Using HSE06 in VASP 6.6.1, the minimum direct gaps were calculated for 15 crystals that contain nitrogen, and the results are tabulated below. The geometries used were relaxed with PBE in advance. Mean atomic masses are taken from the formulae, not from the calculations.

```
crystal	structure	mean atomic mass (u)	minimum direct gap (eV)
Al4GaBN6	P3m1	22.7	4.774
YAl3B2N6	P3m1	23.0	3.586
Al4P3N	Amm2	26.9	0.424
YGa2B3N6	P3m1	28.7	2.204
ScN	rock salt	29.5	2.028
ScAlGaN3	Imm2	30.6	3.334
ZrSiN2O	Cc	32.7	4.640
Al2InP2N	I-4m2	40.8	1.007
InBPN	R3m	42.7	0.828
Li2HfN2	P-3m1	44.1	3.839
AlIn2N3	P-3m1	49.8	2.074
HfSiN2O	Cm	50.1	4.443
In3BN4	Pm	51.4	0.988
YN	zinc blende	51.5	3.274
GaSbN2	P3m1	54.9	1.167
```

Of all the entries, Al4GaBN6 has the largest minimum direct gap, at 4.774 eV. The smallest minimum direct gap, 0.424 eV, is found for Al4P3N. Sorting by mean atomic mass does not bring the minimum direct gap into any clear order. AlIn2N3 (49.8 u) and HfSiN2O (50.1 u) differ little in mean atomic mass. Their minimum direct gap, however, is 2.074 eV and 4.443 eV respectively. Splitting the table, the 3 crystals that contain phosphorus give a mean minimum direct gap of 0.753 eV, and the rest give 3.029 eV.